Each row gives the calculated bulk modulus, Young's modulus and mean nearest-neighbour distance of one of 13 crystals that contain niobium (PET-OMat-S, UPET).

```
crystal              bulk modulus (GPa)  Young's modulus (GPa)  mean nearest-neighbour distance (Å)
Nb2Pd3S8 (Pbam)                    24.9                   39.9                                 2.37
TaNbO5 (Cm)                        67.9                   62.0                                 1.90
TiNb (Cmmm)                       128.4                   70.3                                 2.83
NbMnGa2 (Pmn2_1)                  128.8                  117.5                                 2.66
TiNbSi2Ge2 (C2)                   139.7                  238.5                                 2.60
NbCoAg (Imma)                     156.5                  160.2                                 2.61
TiNbCo4 (P4_122)                  195.0                  266.1                                 2.48
TiTaNb2Ni8 (R3m)                  196.4                  227.7                                 2.50
TaNbP2 (C2)                       197.3                  280.9                                 2.54
TiNbAl3RhRu4 (Amm2)               202.8                  260.6                                 2.59
NbGaRhRu (P4mm)                   203.3                  153.2                                 2.65
TaNb2VN4 (R3m)                    255.2                  217.3                                 2.14
ZrNb4C2N3 (P-6m2)                 265.9                  340.7                                 2.25
```

Broadly, Young's modulus and bulk modulus rise together, so a higher Young's modulus usually means a higher bulk modulus. TiNbSi2Ge2 goes against this: its Young's modulus is higher than that of NbGaRhRu (238.5 GPa against 153.2 GPa), yet its bulk modulus is lower (139.7 GPa against 203.3 GPa). A further exception concerns TiNbCo4 and TaNb2VN4. Although the Young's modulus of TiNbCo4 is higher (266.1 GPa against 217.3 GPa), its bulk modulus is lower (195.0 GPa against 255.2 GPa).